### Calculated layer spacing and energy above the bulk of sheets that contain copper

For 8 sheets that contain copper, the layer spacing and energy above the bulk given here were obtained from PBE+D3(BJ) calculations carried out with GPAW.

```
crystal       form  layer spacing (Å)  energy above the bulk (J/m²)
Cu3Bi2    2 layers              7.213                           0.8
AlCuAsI   4 layers              6.999                           0.6
ScCuAsCl  3 layers              6.984                           0.4
GaCuI4    2 layers              6.636                           0.3
CuAgI2    2 layers              6.214                           0.3
CuCl      3 layers              5.755                           0.3
CuBrCl    2 layers              5.712                           0.3
Cu2TeS    2 layers              5.554                           0.9
```

The 3 crystals that contain chlorine have a mean energy above the bulk of 0.3 J/m², while the remaining ones average 0.6 J/m². The energy above the bulk and the layer spacing show no clear relation to each other in this table.